We ran r2SCAN calculations in VASP on 9 crystals that contain lanthanum, and what you see in the table are the resulting mean nearest-neighbour distance and effective electron mass. Keep in mind that the mean atomic mass comes from the formula, not from the calculations.

| crystal | mean nearest-neighbour distance (Å) | mean atomic mass (u) | electron mass (mₑ) |
|---|---|---|---|
| LaYScAlO6 (R3) | 2.010 | 39.57 | 0.695 |
| La2ScInO6 (P4/mmm) | 2.204 | 53.36 | 0.787 |
| LaTaSe4 (Cmc2_1) | 2.589 | 105.96 | 0.460 |
| LaLuIn2O6 (I-42m) | 2.165 | 63.95 | 0.338 |
| Na2La2Si3O10 (I4/mmm) | 1.891 | 33.41 | 1.217 |
| LaCu2BiSe2O2 (P4mm) | 2.412 | 83.12 | 0.186 |
| Ca2LaRuO6 (R-3) | 2.084 | 41.61 | 0.997 |
| LaScAl2O6 (Fm-3m) | 2.006 | 33.38 | 0.789 |
| LaYSi2O7 (C2/m) | 1.753 | 36.00 | 0.615 |

Now compare mean atomic mass with effective electron mass: crystals with a higher mean atomic mass mostly have a smaller effective electron mass. Not every crystal fits, though. La2ScInO6 has a mean atomic mass of 53.36 u against 36.00 u for LaYSi2O7, but its effective electron mass, at 0.787 mₑ, is larger than the 0.615 mₑ of LaYSi2O7. For Na2La2Si3O10 and LaScAl2O6 the mean atomic mass hardly differs (33.41 u and 33.38 u), while the effective electron mass clearly does (1.217 mₑ and 0.789 mₑ). For effective electron mass, the two ends are Na2La2Si3O10 at 1.217 mₑ and LaCu2BiSe2O2 at 0.186 mₑ.